# Films with (11-20) faces: minimum direct gap and ionisation energy

We calculate the minimum direct gap and ionisation energy of 11 films with (11-20) faces with HSE06@PBE, using GPAW, and collect the results in the table below. We use crystal structures that were previously relaxed with PBEsol.

```
crystal          crystal structure             film  minimum direct gap (eV)  ionisation energy (eV)
CaMg2Bi2(11-20)              P-3m1            7.1 Å                    0.874                     4.4
B2PN(11-20)                   P3m1            5.8 Å                    1.812                     5.7
Si2Ge(11-20)                  P3m1  5.9 Å, H-capped                    2.157                     5.2
GaAlAs2(11-20)                P3m1            8.0 Å                    2.328                     5.7
ZnSiN2(11-20)                 P3m1            9.1 Å                    2.542                     6.1
SiSn(11-20)                   P3m1  4.2 Å, H-capped                    2.613                     5.3
AlInO3(11-20)                  R3c           10.3 Å                    3.380                     7.8
LiInS2(11-20)                  R3m            7.5 Å                    3.581                     7.1
AlN(11-20)                wurtzite            6.2 Å                    4.088                     6.8
LiNbO3(11-20)                  R3c           10.3 Å                    5.052                     8.1
SrCdF4(11-20)                 R-3m            5.9 Å                    6.235                     8.2
```

In most cases, the crystal with the higher ionisation energy also has the larger minimum direct gap. The tendency does not hold for AlInO3(11-20) and AlN(11-20). With an ionisation energy of 7.8 eV, AlInO3(11-20) exceeds AlN(11-20) (6.8 eV) in this respect, but its minimum direct gap of 3.380 eV is smaller than that of AlN(11-20), which is 4.088 eV. For the 3 crystals that contain silicon, we find a mean ionisation energy of 5.5 eV. The remaining crystals average 6.7 eV.